Calculated formation energy and net spin moment per atom for crystals of space group P-3m1

Each row is one of 9 crystals of space group P-3m1. The formation energy and net spin moment per atom come from calculations with PBE. The program was VASP 6.6.1.

```
crystal       formation energy (eV/atom)  net moment per atom (μB)
GdScO3                            -3.372                       1.4
Cs4PtRhF12                        -2.213                       0.1
Ce2TeS2                           -1.821                       0.4
Mn2Pd3Sn                          -0.311                       1.4
AlNi3                             -0.160                       0.0
FePd2                             -0.063                       1.2
Fe3Co4Ni2Sn3                      -0.024                       1.2
NiPd5                              0.017                       0.4
NiCu3Ir2                           0.049                       0.2
```

Sorting by formation energy does not sort by net spin moment per atom. In this set they seem unrelated. 4 crystals in the table contain nickel. Their mean formation energy is -0.029 eV/atom. The rest average -1.556 eV/atom.